### Table of outward shift of the neighbours and defect formation energy for silicon vacancies

The table lists outward shift of the neighbours and defect formation energy for 11 silicon vacancies, calculated with MACE-MPA-0 in MACE.

| crystal | crystal structure | defect | mean outward shift of neighbours (Å) | defect formation energy (eV) |
|---|---|---|---|---|
| SnSiO4 | Cmmm | Si vacancy, +1.5% biaxial strain in the (010) plane, cell of 23 atoms | 0.24 | 12.53 |
| Li2SiO3 | Cmc2_1 | Si vacancy, cell of 35 atoms | −0.14 | 10.89 |
| W2SiGe | Pmm2 | Si vacancy, cell of 31 atoms | −0.10 | 2.47 |
| Si3Ge3Sn2 | P3m1 | Si vacancy (site 1 of 3), cell of 31 atoms | −0.50 | 1.95 |
| NbWSi4 | Cmmm | Si vacancy (next to 3 Nb, 5 Si and 2 W), cell of 35 atoms | −0.01 | 1.98 |
| Si3Ge | Pm | Si vacancy (site 9 of 9), cell of 23 atoms | −0.23 | 2.50 |
| TaW2Si6 | C2/m | Si vacancy (next to 5 Si, 3 Ta and 2 W), cell of 26 atoms | −0.02 | 2.03 |
| Si15Ge | Cm | Si vacancy (site 3 of 15), cell of 47 atoms | −0.11 | 2.56 |
| W2MoSi6 | Fmmm | Si vacancy (next to 3 Mo, 5 Si and 2 W), cell of 26 atoms | 0.00 | 2.02 |
| Si | Cmcm | Si vacancy (site 3 of 3), cell of 35 atoms | −0.17 | 2.45 |
| CoNi2Si6 | P-3m1 | Si vacancy (next to 4 Ni), cell of 35 atoms | 0.04 | 0.84 |

In this set, the defect formation energy does not follow the outward shift of the neighbours in any clear way.